Calculations were carried out with SIESTA 5.4.2 at the PBE level for 6 crystals of space group P6_3/mmc. The density of states near the Fermi level, Fermi velocity and volume per atom obtained are listed below. The mean atomic mass was determined from the formula of each crystal, not from the calculations.

| crystal | DOS within 0.2 eV of the Fermi level (states/eV per atom) | mean atomic mass (u) | mean Fermi velocity (×10⁵ m/s) | volume per atom (Å³) |
|---|---|---|---|---|
| Y | 1.6 | 88.9 | 2.404 | 32.5 |
| Ir | 1.1 | 192.2 | 5.485 | 14.6 |
| Re | 0.7 | 186.2 | 5.232 | 15.0 |
| NbP | 0.5 | 61.9 | 4.198 | 19.5 |
| Cd | 0.3 | 112.4 | 11.860 | 22.1 |
| Ag | 0.3 | 107.9 | 13.917 | 17.7 |

- The extremes of the volume per atom are given by Y with 32.5 Å³ at the upper end and by Ir with 14.6 Å³ at the lower end.
- The mean atomic mass and the volume per atom are found to change in opposite directions in most cases.
- Not every pair fits. For Y the mean atomic mass is 88.9 u and the volume per atom is 32.5 Å³. For NbP they are 61.9 u and 19.5 Å³. The volume per atom of Y is larger, although its mean atomic mass is higher.